**Calculated change in volume per atom and distance to the site's neighbours of point defects in crystals that contain cadmium**

The table below lists the change in volume per atom and distance to the site's neighbours of 10 point defects in crystals that contain cadmium, calculated with PET-OMat-S+D3(BJ) in UPET 0.3.1.

| crystal | crystal structure | defect | change in volume (%) | mean distance to neighbours (Å) |
|---|---|---|---|---|
| Cd2TeSe | Cm | 16.7% Sb | 1.7 | 2.74 |
| BeCdTeSe | P3m1 | 11.1% Sb | 1.4 | 2.35 |
| Cd2HgS3 | I-4m2 | Cl-doped, cell of 30 atoms | 1.2 | 2.77 |
| ZnCd3Te2Se2 | P3m1 | Al-doped, cell of 32 atoms | 0.8 | 2.50 |
| CdSe | zinc blende | In-doped, cell of 32 atoms | 0.5 | 2.63 |
| CdO | Cmc2_1 | 12.5% In, +1% biaxial strain in the (11-20) plane | 0.1 | 2.11 |
| ZnCdO2 | R3m | 14.3% Mg | -0.1 | 2.01 |
| CdGeP2 | I-42d | Si-doped, cell of 40 atoms | -0.6 | 2.25 |
| Zn2Cd3Hg2Te7 | R3m | 14.3% Sb | -0.7 | 2.81 |
| Zn5CdTeSe5 | Cm | 10% Cu | -1.0 | 2.41 |

In this table, the change in volume per atom and the distance to the site's neighbours show no clear relation to each other. At 1.7 %, the change in volume per atom of Cd2TeSe with 16.7% Sb is the largest listed here. The smallest value, -1.0 %, is that of Zn5CdTeSe5 with 10% Cu. The 4 crystals that contain zinc have a mean change in volume per atom of -0.2 %, and the others one of 0.7 %.